Band gaps across a set of crystals that contain tantalum

For 9 crystals that contain tantalum the table gives band gaps. The numbers were calculated with PBE0@PBE, run in GPAW. The atoms sit where a prior r2SCAN relaxation put them. No calculation is needed for the mean atomic mass, since the formula fixes it.

```
crystal    structure  mean atomic mass (u)  band gap (eV)
TaTlS3          Pnma                 96.30            1.9
TaBiO4         P-4m2                 75.65            3.3
LuTaO4          P2/c                 69.99            6.8
LaTaO4        Cmc2_1                 63.98            6.0
TaNbAg2O6        R32                 58.56            4.2
YTaO4           P2/c                 55.64            6.7
TaAsO4         P-4m2                 53.31            2.5
Ta2MoO8         Cmm2                 53.26            3.6
K2TaNbO6        Amm2                 44.80            4.6
```

In this table, mean atomic mass and band gap show no clear relation. Looking at band gap, the range runs from 1.9 eV for TaTlS3 up to 6.8 eV for LuTaO4.